## Data on densities of states near the Fermi level for crystals of three elements

Calculations with TM in VASP supplied the densities of states near the Fermi level shown here for 14 crystals of three elements. Relaxation of the structures had been done with r2SCAN ahead of these runs. Only the formula is needed for the mean atomic mass, so it is not a result of the calculations.

```
crystal	structure	DOS within 0.2 eV of the Fermi level (states/eV per atom)	mean atomic mass (u)
ScNiO3	R-3c	0.12	30.3
Cd2TeSe	P4/nmm	0.25	107.8
ZnNiCu2	P4/mmm	0.28	62.8
LaNiO3	R-3c	0.31	49.1
Sc2AlSi2	P4/mbm	0.32	34.6
Nb3VN5	Cm	0.32	44.4
ScWO4	Cmmm	0.33	48.8
VW3N5	Cm	0.46	74.7
InNiCu2	P4/mmm	0.48	75.2
Ba2IrO4	I4/mmm	0.54	75.8
SrPdP	P6_3/mmc	0.55	75.0
Sc6Al2O	Fm-3m	1.02	37.7
Sc6Ga2O	Fm-3m	1.04	47.2
Sc6In2O	Fm-3m	1.10	57.3
```

At 1.10 states/eV per atom, the density of states near the Fermi level of Sc6In2O is the highest listed. ScNiO3 sits at the other end with 0.12 states/eV per atom. Here, density of states near the Fermi level and mean atomic mass show no consistent connection. Averaged over the 4 crystals that contain nickel, the density of states near the Fermi level is 0.30 states/eV per atom. For the rest, it is 0.59 states/eV per atom.